Results for crystals that contain oxygen: effective electron mass, effective hole mass, volume per atom and density

For 9 crystals that contain oxygen I calculated the effective electron mass, effective hole mass, volume per atom and density with PBE+U, using the unnamed code, and the following table sets out the results.

| crystal | structure | electron mass (mₑ) | hole mass (mₑ) | volume per atom (Å³) | density (g/cm³) |
|---|---|---|---|---|---|
| La2SnPbO6 | R-3 | 1.10 | 1.9 | 16.573 | 7.01 |
| SrCaTi2O6 | Cmmm | 0.75 | 1.1 | 11.951 | 4.44 |
| HfGeO4 | Cmmm | 0.32 | 1.8 | 11.331 | 7.70 |
| Li3InCo2O6 | C2/m | 1.91 | 1.7 | 9.303 | 5.20 |
| SrCaZr2O6 | Cmmm | 0.55 | 1.3 | 13.840 | 4.87 |
| ZrTiPb2O6 | I4/m | 0.29 | 0.7 | 13.482 | 8.00 |
| Zr2SiGeO8 | Cmm2 | 0.83 | 2.1 | 10.904 | 5.22 |
| La2HfPbO6 | R-3 | 2.15 | 1.0 | 16.667 | 7.57 |
| Zr2HfSiO8 | Cmm2 | 0.97 | 2.4 | 11.652 | 6.14 |

Knowing the effective hole mass of a crystal in this table tells us little about its effective electron mass. The effective electron mass ranges from 0.29 mₑ for ZrTiPb2O6 up to 2.15 mₑ for La2HfPbO6. The 4 crystals that contain zirconium have a mean effective electron mass of 0.66 mₑ, the others one of 1.25 mₑ.